# Calculated maximum shift of a host atom and defect formation energy of point defects in crystals that contain magnesium

The table collects MACE-MPA-0 results from MACE for the maximum shift of a host atom and defect formation energy of 15 point defects in crystals that contain magnesium.

```json
[
  {"crystal": "Mg2ZnO3", "crystal structure": "P-3m1", "defect": "Mg-on-Zn antisite, +1.2% biaxial strain in the (0001) plane, cell of 24 atoms", "max. shift of a host atom (Å)": 0.03, "defect formation energy (eV)": -2.866},
  {"crystal": "Mg3Zn3SeS5", "crystal structure": "P3m1", "defect": "Zn vacancy (site 2 of 3), cell of 47 atoms", "max. shift of a host atom (Å)": 0.09, "defect formation energy (eV)": 3.705},
  {"crystal": "K2MgZnF6", "crystal structure": "Fm-3m", "defect": "K vacancy, cell of 29 atoms", "max. shift of a host atom (Å)": 0.10, "defect formation energy (eV)": 5.039},
  {"crystal": "Mg2SiGeO6", "crystal structure": "R3", "defect": "Mg-on-Ge antisite, cell of 40 atoms", "max. shift of a host atom (Å)": 0.13, "defect formation energy (eV)": 1.306},
  {"crystal": "MgNiH2", "crystal structure": "P4/mmm", "defect": "Mg vacancy, +1% biaxial strain in the (001) plane, cell of 31 atoms", "max. shift of a host atom (Å)": 0.15, "defect formation energy (eV)": 0.958},
  {"crystal": "MgSiO3", "crystal structure": "R32", "defect": "O vacancy (next to 2 Mg and 2 Si), cell of 39 atoms", "max. shift of a host atom (Å)": 0.16, "defect formation energy (eV)": 6.768},
  {"crystal": "YbMg2Bi2", "crystal structure": "P-3m1", "defect": "Mg vacancy, −1.2% biaxial strain in the (0001) plane, cell of 29 atoms", "max. shift of a host atom (Å)": 0.21, "defect formation energy (eV)": 1.370},
  {"crystal": "Mg2SiSnN4", "crystal structure": "I-4", "defect": "Si-on-Mg antisite (site 1 of 2), cell of 32 atoms", "max. shift of a host atom (Å)": 0.26, "defect formation energy (eV)": 1.625},
  {"crystal": "Mg5CdO6", "crystal structure": "C2/m", "defect": "O vacancy (next to 2 Cd and 4 Mg), cell of 23 atoms", "max. shift of a host atom (Å)": 0.30, "defect formation energy (eV)": 4.918},
  {"crystal": "MgZn2CdO4", "crystal structure": "P3m1", "defect": "O vacancy (next to 3 Mg and 1 Zn), cell of 31 atoms", "max. shift of a host atom (Å)": 0.36, "defect formation energy (eV)": 5.663},
  {"crystal": "Mg3Zn4CdO8", "crystal structure": "Pm", "defect": "O vacancy (site 4 of 6), cell of 31 atoms", "max. shift of a host atom (Å)": 0.45, "defect formation energy (eV)": 4.112},
  {"crystal": "MgHfO3", "crystal structure": "R3c", "defect": "Hf vacancy, cell of 39 atoms", "max. shift of a host atom (Å)": 0.47, "defect formation energy (eV)": 15.838},
  {"crystal": "Mg2ZnCdTe4", "crystal structure": "P3m1", "defect": "Te vacancy (next to 4 Mg), cell of 31 atoms", "max. shift of a host atom (Å)": 0.69, "defect formation energy (eV)": 3.920},
  {"crystal": "MgZn3O4", "crystal structure": "Pm", "defect": "O interstitial, cell of 33 atoms", "max. shift of a host atom (Å)": 0.75, "defect formation energy (eV)": 1.182},
  {"crystal": "LiMgN", "crystal structure": "Pnma", "defect": "Mg vacancy, cell of 23 atoms", "max. shift of a host atom (Å)": 2.31, "defect formation energy (eV)": 3.049}
]
```

The maximum shift of a host atom ranges from 0.03 Å for the Mg-on-Zn antisite in Mg2ZnO3 to 2.31 Å for the Mg vacancy in LiMgN. The defect formation energy and the maximum shift of a host atom show no clear relation in this table. We consider neutral defects only, and the energies assume atoms exchanged with the pure elements.